**Computed density and volume per atom of crystals of space group C2/m that contain carbon**

We calculated the density and volume per atom of 10 crystals of space group C2/m that contain carbon with PBEsol, using VASP, and the results are collected in the table.

| crystal | density (g/cm³) | volume per atom (Å³) |
|---|---|---|
| CaC2 | 2.260 | 15.701 |
| Si5C | 2.570 | 16.417 |
| Ca2CdC3N6 | 3.122 | 13.857 |
| SrC2 | 3.289 | 18.790 |
| BaC2 | 3.938 | 22.680 |
| La4C2N5 | 6.951 | 14.109 |
| Zr3MoC4 | 7.253 | 11.953 |
| Nb3CN2 | 8.264 | 10.674 |
| TaNb3V2C6 | 8.508 | 10.306 |
| Ta2MoC3 | 12.759 | 10.712 |

Of all the crystals listed, Ta2MoC3 has the highest density (12.759 g/cm³) and CaC2 the lowest (2.260 g/cm³). If we compare the volume per atom with the density, the one generally rises as the other falls, though not in every case. The tendency does not always hold. For BaC2 the volume per atom is 22.680 Å³, for CaC2 it is 15.701 Å³. The density of BaC2 is 3.938 g/cm³, which is higher than the 2.260 g/cm³ of CaC2. Although BaC2 has the larger volume per atom, it is the denser of the two. The reason is that its atoms are heavier on average, 53.8 u against 21.4 u for CaC2, and density is the mean atomic mass divided by the volume per atom. With volumes per atom of 10.674 Å³ and 10.712 Å³, Nb3CN2 and Ta2MoC3 are nearly level, whereas their densities of 8.264 g/cm³ and 12.759 g/cm³ are not.